Calculated maximum shift of a host atom, density of states near the Fermi level and outward shift of the neighbours for point defects in crystals that contain tellurium

For 11 point defects in crystals that contain tellurium, I calculated the maximum shift of a host atom, density of states near the Fermi level and outward shift of the neighbours with r2SCAN in VASP, and the results are in the table below.

```
crystal,crystal structure,defect,max. shift of a host atom (Å),DOS within 0.4 eV of the Fermi level (states/eV per atom),mean outward shift of neighbours (Å)
PdTe,NiAs type,"Pd vacancy, cell of 31 atoms",0.11,0.514,-0.011
In2GeTe4,–,"Ge-on-In antisite, sheet, cell of 28 atoms",0.10,0.289,-0.006
AgInTe2,R-3m,"Te-on-In antisite, cell of 28 atoms",0.04,0.387,0.043
ThSbTe,P4/nmm,"Te-on-Th antisite, cell of 24 atoms",0.15,0.400,0.083
Tl5Te3,I4/mcm,"Tl-on-Te antisite (8-fold site), cell of 32 atoms",0.41,0.175,0.155
Nb3Te4,P6_3/m,"Te-on-Nb antisite, cell of 28 atoms",0.38,0.368,0.167
GaInTe2,R-3m,"Te-on-In antisite, cell of 28 atoms",0.09,0.406,0.084
ReMoTe2S2,Imm2,"Te vacancy (next to 1 Mo and 2 Re), cell of 23 atoms",0.11,0.367,0.062
InTe,rock salt,"In vacancy, cell of 31 atoms",0.04,0.415,0.032
HfSnTe4,Imma,"Te vacancy (next to 1 Hf and 2 Sn), cell of 23 atoms",0.43,0.344,0.280
RuTe2,Pa-3,"Ru vacancy, cell of 23 atoms",0.05,0.386,0.038
```

Broadly speaking, a crystal with a larger maximum shift of a host atom also has a larger outward shift of the neighbours, but the pattern is not strict. The Pd vacancy in PdTe doesn't follow this. Its maximum shift of a host atom is larger than that of the Te-on-In antisite in AgInTe2 (0.11 Å against 0.04 Å), yet its outward shift of the neighbours, -0.011 Å, is smaller than the 0.043 Å of the Te-on-In antisite in AgInTe2. Likewise, the Ge-on-In antisite in In2GeTe4 has a larger maximum shift of a host atom than the Ru vacancy in RuTe2, 0.10 Å against 0.05 Å, but a smaller outward shift of the neighbours, -0.006 Å against 0.038 Å. On average, the maximum shift of a host atom is 0.07 Å for the 4 crystals that contain indium and 0.23 Å for the others.